### Sheets that contain tellurium and their interlayer binding energy, layer spacing and mean nearest-neighbour distance

This table covers interlayer binding energy, layer spacing and mean nearest-neighbour distance for 8 sheets that contain tellurium. The numbers come from calculations. They were run in the unnamed plane-wave code with rVV10.

| crystal | form | binding energy of the two layers (J/m²) | layer spacing (Å) | mean nearest-neighbour distance (Å) |
|---|---|---|---|---|
| As2Te2S | parallel, Te over Te | 0.2948 | 10.4150 | 2.8154 |
| BiSbTeSe2 | parallel, Se over Bi | 0.3534 | 10.1748 | 2.9556 |
| GaGeSbTe4 | turned 180°, Te over Ga | 0.4383 | 14.1560 | 2.9096 |
| GePbTeSe2 | turned 180°, Se over Te | 0.4720 | 10.2217 | 2.8115 |
| WTeSe | turned 180°, Se over a hollow | 0.4022 | 6.9632 | 2.6455 |
| GeBi2Te3Se | parallel, Se over Te | 0.2542 | 15.0400 | 3.0159 |
| SnSb2Te4 | turned 180°, Te over Te | 0.2436 | 15.1416 | 3.1127 |
| SnBiSbTe4 | turned 180°, Te over Te | 0.2357 | 15.1782 | 3.1321 |

A higher interlayer binding energy mostly goes with a smaller mean nearest-neighbour distance. The link is not strict. BiSbTeSe2 and As2Te2S break this trend. BiSbTeSe2 has the higher interlayer binding energy of the two, 0.3534 J/m² against 0.2948 J/m². Yet its mean nearest-neighbour distance is larger: 2.9556 Å against 2.8154 Å. 3 of the crystals contain bismuth. Their mean interlayer binding energy is 0.2811 J/m². For the others it is 0.3702 J/m². Among these crystals, GePbTeSe2 has the highest interlayer binding energy. SnBiSbTe4 has the lowest one.